## Gap between filled and empty levels, defect formation energy and maximum atomic spin moment of point defects in crystals that contain oxygen

For 6 point defects in crystals that contain oxygen I computed the gap between filled and empty levels, defect formation energy and maximum atomic spin moment with PBEsol. The calculations were carried out in GPAW, and the table summarizes the results.

\begin{tabular}{lrrrrr}
\hline
crystal & crystal structure & defect & gap between filled and empty levels (eV) & defect formation energy (eV) & max. spin moment of an atom (μB) \\
\hline
ZnCdSiO4 & I2\_12\_12\_1 & Cd vacancy, cell of 27 atoms & 0.0 & 5.495 & 0.141 \\
MgZn4O5 & Cm & Zn vacancy (site 1 of 4), cell of 29 atoms & 0.0 & 5.688 & 0.165 \\
Mg2GeSnO6 & R3 & Ge vacancy, cell of 39 atoms & 0.0 & 11.598 & 0.342 \\
SrSnO3 & Imma & Sr-on-Sn antisite, cell of 30 atoms & 0.0 & 3.473 & 0.127 \\
ZrHfGe2O8 & P422 & Ge vacancy, cell of 23 atoms & 0.0 & 11.428 & 0.404 \\
HfO2 & Pca2\_1 & Hf vacancy, cell of 23 atoms & 0.0 & 5.838 & 0.508 \\
\hline
\end{tabular}

The calculated defect formation energy is lowest for the Sr-on-Sn antisite in SrSnO3, with 3.473 eV, and highest for the Ge vacancy in Mg2GeSnO6, with 11.598 eV. As a rule, though not without exception, a crystal with a larger maximum atomic spin moment also has a higher defect formation energy here. The trend breaks down for the Hf vacancy in HfO2 relative to the Ge vacancy in Mg2GeSnO6. Its maximum atomic spin moment is larger, at 0.508 μB against 0.342 μB, but its defect formation energy is lower, at 5.838 eV against 11.598 eV. Each defect is treated as neutral, and atoms exchanged in forming it are referred to the pure elements.